## Crystals that contain oxygen: computed mean nearest-neighbour distance and electronic permittivity

The following mean nearest-neighbour distance and electronic permittivity of 9 crystals that contain oxygen were calculated with VASP 6.6.1 at the LDA level.

```
crystal             mean nearest-neighbour distance (Å)  electronic relative permittivity
CaMgSi2O6 (C2/c)                                 1.7248                              3.06
SiO2 (P4_2/mnm)                                  1.7602                              3.42
AlGaO3 (R32)                                     1.8825                              3.70
SiGeO4 (I4_1md)                                  1.7824                              3.80
YAlO3 (P3m1)                                     1.9591                              4.11
BaCaScTaO6 (F-43m)                               2.1514                              4.94
ScGaCu2O4 (P-3m1)                                1.8634                              6.05
CeO2 (rutile)                                    2.2244                              6.38
Sc2TiGeO6 (R3)                                   1.9839                              7.15
```

Crystals with a larger mean nearest-neighbour distance mostly have a higher electronic permittivity as well, though not without exception. YAlO3 and ScGaCu2O4 go against this tendency: YAlO3 has the larger mean nearest-neighbour distance (1.9591 Å against 1.8634 Å), yet its electronic permittivity is lower (4.11 against 6.05). AlGaO3 and ScGaCu2O4 have nearly the same mean nearest-neighbour distance (1.8825 Å and 1.8634 Å) but clearly different electronic permittivities (3.70 and 6.05).